For 14 crystals that contain selenium, the band gaps were calculated with LDA, using SIESTA. The results are gathered in the table below. The crystal structures were relaxed beforehand with PBE, a different method from the one used for these values. The mean atomic mass follows from the formula alone, so it is not among the calculated results.

<table>
<tr><th>crystal</th><th>mean atomic mass (u)</th><th>band gap (eV)</th></tr>
<tr><td>Li3PSeS3 (Ama2)</td><td>28.37</td><td>2.377</td></tr>
<tr><td>NaCrSe2 (R-3m)</td><td>58.23</td><td>0.611</td></tr>
<tr><td>Mg2Zn2TeSe3 (P3m1)</td><td>67.99</td><td>0.601</td></tr>
<tr><td>In2CuSe3Br (P1)</td><td>87.14</td><td>0.520</td></tr>
<tr><td>Ge6Sn3Te3Se2S4 (Cm)</td><td>81.16</td><td>0.397</td></tr>
<tr><td>SrSnSe3 (Pnma)</td><td>88.65</td><td>0.325</td></tr>
<tr><td>HgSnPb4Se6 (P-3m1)</td><td>135.16</td><td>0.323</td></tr>
<tr><td>Zn8Te3Se4S (P3m1)</td><td>78.36</td><td>0.278</td></tr>
<tr><td>Sn5Te2SeS2 (I4mm)</td><td>99.18</td><td>0.264</td></tr>
<tr><td>HfSeS (R3m)</td><td>96.51</td><td>0.204</td></tr>
<tr><td>Hg2SeS (P3m1)</td><td>128.05</td><td>0.000</td></tr>
<tr><td>Hg4TeSe2S (P3m1)</td><td>140.00</td><td>0.000</td></tr>
<tr><td>In8Te6SeS (Cmm2)</td><td>112.20</td><td>0.000</td></tr>
<tr><td>CoAuSe4 (P2_1/c)</td><td>95.30</td><td>0.000</td></tr>
</table>

The mean atomic mass and the band gap tend to move in opposite directions: where the mean atomic mass is higher, the band gap is mostly smaller. An exception is HgSnPb4Se6. Its mean atomic mass (135.16 u) is higher than that of CoAuSe4 (95.30 u), while its band gap (0.323 eV) is larger than that of CoAuSe4 (0.000 eV).